Computed elastic constant C12, Young's modulus, longitudinal speed of sound and minimum optical phonon frequency of crystals of three elements

For 13 crystals of three elements we compute the elastic constant C12, Young's modulus, longitudinal speed of sound and minimum optical phonon frequency with PBE in VASP 6.6.1. The table gives the values.

| crystal | structure | C12 (GPa) | Young's modulus (GPa) | longitudinal speed of sound (km/s) | min. optical phonon at Γ (cm⁻¹) |
|---|---|---|---|---|---|
| TaWC2 | P4/mmm | 322.73 | 510 | 6.44 | 112 |
| Hf2CO | R-3m | 137.38 | 287 | 5.25 | 132 |
| NbAlC2 | R-3m | 126.67 | 327 | 8.52 | 108 |
| NiCuSn | I4/mmm | 110.13 | 116 | 4.48 | 91 |
| YSc2N3 | P-3m1 | 93.26 | 328 | 8.65 | 144 |
| ZrGeO4 | I-4m2 | 91.96 | 147 | 6.96 | 146 |
| LiInO2 | R-3m | 76.89 | 106 | 5.12 | 60 |
| TaAgS3 | R3c | 65.66 | 49 | 3.86 | 42 |
| Y2Te2O | P-6m2 | 50.56 | 56 | 4.04 | 29 |
| CaPbTe2 | P4/mmm | 35.96 | 56 | 3.34 | 31 |
| NaYS2 | R-3m | 27.70 | 73 | 5.17 | 119 |
| Zn4BeSe5 | I-4m2 | 26.59 | 78 | 4.52 | 55 |
| K2BaS2 | P-3m1 | 18.83 | 33 | 3.90 | 73 |

In most cases a higher minimum optical phonon frequency comes with a higher longitudinal speed of sound. A comparison of Hf2CO and NbAlC2 runs against this tendency. Hf2CO has the higher minimum optical phonon frequency of the two (132 cm⁻¹ against 108 cm⁻¹), while its longitudinal speed of sound (5.25 km/s) is lower than that of NbAlC2 (8.52 km/s).

A further exception appears for NiCuSn and LiInO2. Although NiCuSn has the higher minimum optical phonon frequency, with 91 cm⁻¹ against 60 cm⁻¹ for LiInO2, the calculation gives NiCuSn a longitudinal speed of sound of 4.48 km/s, which is lower than the 5.12 km/s of LiInO2. The minimum optical phonon frequency spans from 29 cm⁻¹ for Y2Te2O to 146 cm⁻¹ for ZrGeO4. For the 3 crystals that contain carbon, the mean minimum optical phonon frequency is 117 cm⁻¹, compared with 79 cm⁻¹ for the rest.